Defect formation energy and maximum shift of a host atom across gallium interstitials in crystals that contain arsenic

Let's start with the table. It has 7 gallium interstitials in crystals that contain arsenic, and the defect formation energy and maximum shift of a host atom for each come from calculations with PET-OMAD-S in UPET 0.3.1.

| crystal | crystal structure | defect | defect formation energy (eV) | max. shift of a host atom (Å) |
|---|---|---|---|---|
| GaInAsP | R3m | Ga interstitial, cell of 29 atoms | 2.0 | 1.331 |
| Ga2SbAs | R3m | Ga interstitial, cell of 29 atoms | 1.5 | 0.109 |
| GaInAs2 | P-4m2 | Ga interstitial, cell of 33 atoms | 1.7 | 0.104 |
| Ga2InAs3 | Cm | Ga interstitial, cell of 25 atoms | 1.8 | 0.114 |
| AlGa2As3 | Imm2 | Ga interstitial, cell of 31 atoms | 2.1 | 0.179 |
| GaIn6As7 | Cm | Ga interstitial, cell of 29 atoms | 1.5 | 0.105 |
| Al6GaAs6P | Imm2 | Ga interstitial, cell of 29 atoms | 2.3 | 1.679 |

There's a tendency here. Where the defect formation energy is higher, the maximum shift of a host atom is usually larger as well. Not every crystal fits, though. The Ga interstitial in GaInAs2 has a defect formation energy of 1.7 eV against 1.5 eV for the Ga interstitial in Ga2SbAs, but its maximum shift of a host atom, at 0.104 Å, is smaller than the 0.109 Å of the Ga interstitial in Ga2SbAs. For maximum shift of a host atom, the two ends are the Ga interstitial in Al6GaAs6P at 1.679 Å and the Ga interstitial in GaInAs2 at 0.104 Å. Here every defect is neutral, and the pure elements serve as the source and sink for the exchanged atoms.